For 14 films with (010) faces I calculated the electron affinity, surface energy and minimum direct gap with PBEsol, running the calculations in VASP. The results are in the table that follows.

| crystal | crystal structure | film | electron affinity (eV) | surface energy (J/m²) | minimum direct gap (eV) |
|---|---|---|---|---|---|
| Li4BrCl3(010) | C2/m | 3.6 Å | 1.8 | 0.254 | 5.00 |
| PbCl2(010) | Pnma | 9.0 Å | 3.5 | 0.144 | 3.48 |
| LaLuY2O6(010) | Cm | 5.5 Å | 1.5 | 1.462 | 2.48 |
| ScAl2InO6(010) | P2_1/c | 5.1 Å | 4.2 | 1.182 | 2.13 |
| YScInN3(010) | Imm2 | 4.7 Å | 2.4 | 0.976 | 1.63 |
| ZrTiS4(010) | P2_1/m | 3.7 Å | 5.0 | 0.369 | 1.45 |
| Cd2SeS(010) | Pmc2_1 | 7.3 Å | 4.3 | 0.313 | 1.32 |
| As2Te2S(010) | Cm | 3.9 Å | 4.1 | 0.126 | 1.27 |
| Ga3As2P(010) | Imm2 | 17.8 Å | 4.2 | 0.701 | 1.12 |
| YIn2Cu3O6(010) | C2/m | 10.1 Å | 3.9 | 0.869 | 0.87 |
| GaIn3N4(010) | Cm | 6.9 Å | 4.8 | 1.415 | 0.78 |
| InTe(010) | C2/m | 8.9 Å | 4.5 | 0.271 | 0.67 |
| Sn2Sb2Te5(010) | Cm | 6.2 Å | 3.8 | 0.184 | 0.66 |
| Al2B3P5(010) | Cm | 5.1 Å | 4.9 | 1.152 | 0.38 |

In this table I see no clear relation between the surface energy and the electron affinity. Of the crystals in the table, 3 contain oxygen. Their mean surface energy is 1.171 J/m², while the others average 0.537 J/m². I find the highest surface energy for LaLuY2O6(010), 1.462 J/m², and the lowest for As2Te2S(010), 0.126 J/m².